The table lists mean nearest-neighbour distance and energy above the bulk for 7 single layers, calculated with LDA in SIESTA.

| crystal | mean nearest-neighbour distance (Å) | energy above the bulk (J/m²) |
|---|---|---|
| GeBiSbTe4 | 2.977 | 0.4 |
| TaSe2 | 2.583 | 0.5 |
| PtSe2 | 2.511 | 0.4 |
| Pt2TeS | 2.456 | 0.7 |
| GaIn2S4 | 2.437 | 0.3 |
| CrSBr | 2.381 | 0.2 |
| HfBrN | 2.299 | 0.2 |

As energy above the bulk rises, mean nearest-neighbour distance mostly rises too. Pt2TeS and GeBiSbTe4 break the pattern. The energy above the bulk of Pt2TeS is higher (0.7 J/m² against 0.4 J/m²), but its mean nearest-neighbour distance is smaller (2.456 Å against 2.977 Å).